# Computed density, mean nearest-neighbour distance and band gap for a set of crystals of space group P3m1 that contain phosphorus

This table lists 7 crystals of space group P3m1 that contain phosphorus together with their density, mean nearest-neighbour distance and band gap, each computed with RPBE as implemented in GPAW.

```
crystal    density (g/cm³)  mean nearest-neighbour distance (Å)  band gap (eV)
Al2InP3                3.1                                2.425           1.49
Ga2InSbP2              4.6                                2.486           0.00
AlGa2SbP2              4.0                                2.464           0.00
Al2PN                  2.6                                2.054           0.00
AlBP2                  2.5                                2.108           0.59
In2SbP                 5.0                                2.682           0.00
Ga2BSbP2               4.4                                2.345           0.00
```

Of the crystals considered, In2SbP has the largest mean nearest-neighbour distance, at 2.682 Å, whereas Al2PN has the smallest, at 2.054 Å. In broad terms, the mean nearest-neighbour distance tends to be larger where the density is higher. Al2PN and AlBP2 run counter to this tendency. The density of Al2PN (2.6 g/cm³) exceeds that of AlBP2 (2.5 g/cm³), whereas the mean nearest-neighbour distance of Al2PN (2.054 Å) is smaller than that of AlBP2 (2.108 Å).

With RPBE, computed band gaps usually fall below those obtained experimentally.